This table gives the Debye temperature and lattice thermal conductivity at 300 K of 6 crystals of three elements. The values come from PBEsol calculations run in the unnamed plane-wave code.

| crystal | structure | elastic Debye temperature (K) | lattice thermal conductivity at 300 K (W/(m K)) |
|---|---|---|---|
| SiGe2Sn3 | P3m1 | 275.12 | 29.9 |
| SiGe2Pb3 | P3m1 | 183.97 | 12.5 |
| In4Sb3P | P-43m | 204.94 | 9.2 |
| InPO4 | I4_1/amd | 508.28 | 6.7 |
| In4SbP3 | P-43m | 253.70 | 17.2 |
| GaIn5Sb6 | P3m1 | 196.18 | 8.0 |

InPO4 has the highest Debye temperature, with 508.28 K. SiGe2Pb3 has the lowest, with 183.97 K. No clear link between the Debye temperature and the lattice thermal conductivity at 300 K appears in these data. Split the table by whether the crystals contain antimony. The 3 that do have a mean Debye temperature of 218.27 K. The others average 322.46 K.